## Films that contain nitrogen: mean nearest-neighbour distance, work function and surface energy

This table gives calculated values of the mean nearest-neighbour distance, work function and surface energy for 13 films that contain nitrogen, with every calculation done in Quantum ESPRESSO at the PBEsol level.

| crystal | crystal structure | film | mean nearest-neighbour distance (Å) | work function (eV) | surface energy (J/m²) |
|---|---|---|---|---|---|
| Zr2Ti2CrN5(010) | Immm | 4.4 Å | 2.0897 | 2.861 | 1.41 |
| TaMoN2(10-10) | P-3m1 | 5.0 Å | 2.1055 | 4.673 | 2.19 |
| YSc2In3N6(100) | C2/m | 14.7 Å | 2.2022 | 4.321 | 2.20 |
| MoN(10-10) | P6_3/mmc | 9.8 Å | 2.1093 | 4.866 | 2.26 |
| Hf2Mo2CN(100) | Cmmm | 3.5 Å | 2.0890 | 4.006 | 2.38 |
| HfN(10-10) | NiAs type | 10.8 Å | 2.2098 | 3.869 | 2.42 |
| Sc3InN4(11-20) | R-3m | 4.8 Å | 2.1682 | 3.708 | 2.78 |
| Ti4Al2CN(10-10) | P-3m1 | 10.4 Å | 2.2247 | 3.807 | 2.83 |
| TaN(10-10) | P-62m | 12.0 Å | 2.0722 | 4.442 | 3.00 |
| Ta2N(110) | I4_1/amd | 4.6 Å | 2.0186 | 3.886 | 3.23 |
| NbVN2(100) | Imm2 | 4.3 Å | 2.0075 | 3.864 | 3.24 |
| TaNb2N3(010) | Cm | 8.8 Å | 2.1377 | 4.225 | 3.31 |
| Hf2CN(11-20) | R-3m | 4.8 Å | 2.2064 | 3.603 | 3.67 |

The two ends of the range of work function are MoN(10-10), with the largest work function of 4.866 eV, and Zr2Ti2CrN5(010), with the smallest work function of 2.861 eV. For these crystals, the surface energy and the work function vary without any clear connection to each other.